# Computed defect formation energy, outward shift of the neighbours and maximum shift of a host atom, point defects in crystals that contain oxygen

For 10 point defects in crystals that contain oxygen, the table shows defect formation energy, outward shift of the neighbours and maximum shift of a host atom. These are results of PET-OMat-S calculations run in UPET 0.3.1.

| crystal | crystal structure | defect | defect formation energy (eV) | mean outward shift of neighbours (Å) | max. shift of a host atom (Å) |
|---|---|---|---|---|---|
| ZrHfO4 | I4_1/a | Zr vacancy, cell of 23 atoms | 15.9 | 0.167 | 0.215 |
| ScInSi2O7 | C2 | Si vacancy, cell of 32 atoms | 14.6 | 0.330 | 1.124 |
| AlGaO3 | R3m | Ga vacancy (6-fold site), cell of 39 atoms | 8.2 | 0.206 | 0.615 |
| Ag2O3 | Fdd2 | Ag vacancy, cell of 29 atoms | 3.6 | 0.003 | 0.315 |
| Ta2O5 | Cmmm | O vacancy (site 2 of 3), cell of 27 atoms | 1.9 | -0.016 | 0.139 |
| HfTiO4 | Pmc2_1 | Ti-on-Hf antisite, cell of 24 atoms | 1.2 | -0.098 | 0.249 |
| CuAgO | Cmme | Ag vacancy, cell of 23 atoms | 0.3 | -0.151 | 0.151 |
| BaSr2Hf3O9 | P4/mmm | Ba-on-Sr antisite, cell of 30 atoms | 0.0 | 0.023 | 0.038 |
| Mg4ZnCdO6 | P-3m1 | Zn-on-Cd antisite, cell of 48 atoms | -0.6 | -0.098 | 0.100 |
| LaGaO3 | R-3c | La-on-Ga antisite, cell of 30 atoms | -0.7 | 0.222 | 0.662 |

The outward shift of the neighbours ranges from -0.151 Å for the Ag vacancy in CuAgO to 0.330 Å for the Si vacancy in ScInSi2O7. The tendency is for the maximum shift of a host atom to be larger in crystals whose outward shift of the neighbours is larger. The Ba-on-Sr antisite in BaSr2Hf3O9 and the Ti-on-Hf antisite in HfTiO4 are an exception. The outward shift of the neighbours of the Ba-on-Sr antisite in BaSr2Hf3O9, 0.023 Å, exceeds that of the Ti-on-Hf antisite in HfTiO4, -0.098 Å, yet the maximum shift of a host atom of the Ba-on-Sr antisite in BaSr2Hf3O9 is smaller: 0.038 Å against 0.249 Å.

Only neutral defects are considered. Atoms added or removed are exchanged with the pure elements.